In the table that follows, 13 crystals of space group Cmc2_1 are listed together with their band gaps. These values were not measured but calculated, with HSE06 in the unnamed code. The crystal structures had been relaxed beforehand with r2SCAN. The mean atomic mass was derived from the formula of each crystal rather than from the calculations.

| crystal | mean atomic mass (u) | band gap (eV) |
|---|---|---|
| LaTaTe4 | 138.38 | 0.0 |
| Ag2SnTe3 | 119.54 | 0.6 |
| ZnCd2Te3 | 112.17 | 1.8 |
| Ag2GeTe3 | 111.86 | 0.7 |
| LaTaSe4 | 105.96 | 0.6 |
| Ag2SiTe3 | 104.44 | 1.3 |
| LaTaO4 | 63.98 | 4.9 |
| MoP2 | 52.63 | 0.0 |
| B3Sb2P | 51.15 | 1.5 |
| La2Ti2O7 | 44.14 | 4.4 |
| Ge2N2O | 37.85 | 4.4 |
| Sc2GaN3 | 33.61 | 2.1 |
| Si2N2O | 20.04 | 6.6 |

The series Ag2SiTe3 1.3 eV, Ag2GeTe3 0.7 eV, Ag2SnTe3 0.6 eV showed a steady fall of the band gap as one element was replaced by the next one down its group. In most cases, a crystal with a larger band gap than another had a lower mean atomic mass.

One exception was ZnCd2Te3: its band gap was larger than that of MoP2 (1.8 eV against 0.0 eV), yet its mean atomic mass, 112.17 u, was higher than the 52.63 u of MoP2. The mean band gap was 5.1 eV for the 4 crystals that contain oxygen and 1.0 eV for the others.